### Calculated volume per atom and effective electron mass for crystals that contain cadmium

Here we have 10 crystals that contain cadmium, and for each one the table lists the volume per atom and effective electron mass, which we calculated with PBE in VASP 6.6.1.

| crystal | volume per atom (Å³) | electron mass (mₑ) |
|---|---|---|
| Cd5TeSeS3 (Imm2) | 28.7 | 0.07 |
| ZnCdSeS (P3m1) | 24.8 | 0.10 |
| Cd5PbS6 (Cm) | 27.6 | 0.30 |
| ZnCdCo4O8 (F-43m) | 10.2 | 1.05 |
| ZnCd3Te2Se2 (Cm) | 31.1 | 0.05 |
| CaCdF4 (R-3m) | 13.9 | 0.56 |
| MgZn3CdS5 (R3m) | 21.9 | 0.17 |
| Cd3HgSe2S2 (Cm) | 28.2 | 0.04 |
| Zn2Cd3HgTe6 (Cm) | 34.0 | 0.04 |
| CdSe (wurtzite) | 29.8 | 0.06 |

- If you sort by effective electron mass, the volume per atom mostly goes down, so a larger effective electron mass tends to come with a smaller volume per atom.
- If you compare CdSe with Cd3HgSe2S2, it goes against the trend. CdSe has the larger effective electron mass (0.06 mₑ against 0.04 mₑ), and still its volume per atom (29.8 Å³) is larger than that of Cd3HgSe2S2 (28.2 Å³).
- For volume per atom, the two ends are Zn2Cd3HgTe6 at 34.0 Å³ and ZnCdCo4O8 at 10.2 Å³.